**Table of density of states near the Fermi level and distance to the site's neighbours for point defects in crystals that contain hafnium**

This section records the density of states near the Fermi level and distance to the site's neighbours calculated for 16 point defects in crystals that contain hafnium. All values came from PBEsol calculations carried out in VASP 6.6.1.

```
crystal,crystal structure,defect,DOS within 0.4 eV of the Fermi level (states/eV per atom),mean distance to neighbours (Å)
Hf6C5N,C2/m,8.33% Zr,0.155,2.3093
HfWO5,Pm,5% N,0.187,2.0826
Hf4BC3,Pm-3m,"O-doped, cell of 32 atoms",0.196,2.3109
Hf4C3N,Pm-3m,"Sn-doped, cell of 32 atoms",0.205,2.3237
HfTiC2,P4/mmm,"F-doped, cell of 32 atoms",0.231,2.3794
HfTi3Si8,Amm2,"Zn-doped, cell of 36 atoms",0.263,2.7688
Hf2Ta2NbC5,R-3m,20% B,0.280,2.2737
Hf5NbC2N4,P-3m1,20% Zr,0.296,2.2958
HfTa2C3,P2/m,16.7% Si,0.303,2.5064
Hf2Ti2CN3,R3m,25% Zr,0.333,2.2448
HfMoSi,Pnma,25% Al,0.361,2.7215
Hf3Ti5Si8,Pm,6.25% Al,0.380,2.6507
Hf3TiN4,Pm-3m,"V-doped, cell of 32 atoms",0.389,2.2252
Hf4N3,I4/mmm,12.5% Bi,0.481,2.5379
HfBe2,P6/mmm,"Ga-doped, cell of 36 atoms",0.555,2.2434
HfIr3,Cu3Au type,"Zr-doped, cell of 32 atoms",0.728,2.7809
```

No crystal in the table exceeded Zr-doped HfIr3 in distance to the site's neighbours (2.7809 Å), and none fell below HfWO5 with 5% N (2.0826 Å). No clear relation between the density of states near the Fermi level and the distance to the site's neighbours was apparent in this table.